## A table of substitution energy and density of states near the Fermi level for point defects in crystals that contain tungsten

For 10 point defects in crystals that contain tungsten, the substitution energy and density of states near the Fermi level were calculated with r2SCAN. The calculations were done in the unnamed code. The table shows the results.

| crystal | crystal structure | defect | substitution energy (eV) | DOS within 0.4 eV of the Fermi level (states/eV per atom) |
|---|---|---|---|---|
| WN | WC type | Se-doped, cell of 36 atoms | 4.2 | 0.48 |
| W | bcc | Na-doped, cell of 32 atoms | 3.9 | 0.40 |
| WSiGe | C2/m | Sb-doped, cell of 36 atoms | 1.5 | 0.17 |
| W2C | P-31m | Cr-doped, cell of 27 atoms | 0.2 | 0.56 |
| Ir3W | P6_3/mmc | Ru-doped, cell of 24 atoms | -0.1 | 0.51 |
| ZrWMo2Si4 | Pmm2 | Ta-doped, cell of 32 atoms | -0.6 | 0.46 |
| Co3W | P6_3/mmc | Ti-doped, cell of 24 atoms | -1.2 | 0.58 |
| W2MoN3 | Cm | V-doped, cell of 36 atoms | -2.2 | 0.51 |
| W3Mo2N5 | Cm | Ta-doped, cell of 30 atoms | -2.4 | 0.49 |
| IrWO5 | Amm2 | Ta-doped, cell of 28 atoms | -2.6 | 0.24 |

Ti-doped Co3W has a density of states near the Fermi level of 0.58 states/eV per atom. This is the highest density of states near the Fermi level in the table. Sb-doped WSiGe has the lowest density of states near the Fermi level, at 0.17 states/eV per atom. The density of states near the Fermi level does not show a clear connection to the substitution energy here. We consider only neutral defects. Each energy assumes that atoms are exchanged with the pure elements.